For 13 crystals that contain nickel, the bulk modulus, volume per atom and Debye temperature were calculated with EAM, using LAMMPS 22 Jul 2025. The results are collected in the table that follows.

| crystal | bulk modulus (GPa) | volume per atom (Å³) | elastic Debye temperature (K) |
|---|---|---|---|
| FeCoNi (I4mm) | 155.11 | 11.2 | 383.3 |
| Fe6CoNi (Amm2) | 168.29 | 11.6 | 429.5 |
| Co2NiAg (P4mm) | 137.70 | 12.8 | 320.8 |
| CoNiPd2 (Pmmm) | 173.71 | 13.2 | 329.7 |
| AlNi (R-3m) | 150.43 | 12.2 | 468.6 |
| Ta8Ni3Pt (I4_122) | 167.38 | 16.0 | 242.0 |
| Co6NiPd (Pmn2_1) | 179.29 | 11.7 | 374.2 |
| FeNi2Au (Pmma) | 130.00 | 12.6 | 248.6 |
| Ta8NiPt3 (P422) | 179.85 | 17.2 | 234.6 |
| CoNiCu (C2) | 161.98 | 11.3 | 420.1 |
| Fe5Ni4AgPt2 (Pmm2) | 136.79 | 12.2 | 232.3 |
| Fe4CoNi4Pt (Pm) | 157.09 | 11.4 | 335.6 |
| Fe2Ni3 (Immm) | 146.70 | 11.2 | 388.4 |

Among these crystals, Ta8NiPt3 has the highest bulk modulus, at 179.85 GPa, and FeNi2Au the lowest, at 130.00 GPa. Within this set, bulk modulus and volume per atom vary without an evident link.

Although their bulk moduli are almost equal (168.29 GPa for Fe6CoNi, 167.38 GPa for Ta8Ni3Pt), the two differ markedly in volume per atom, at 11.6 Å³ and 16.0 Å³. The 6 crystals that contain iron have a mean bulk modulus of 149.00 GPa, the others one of 164.33 GPa.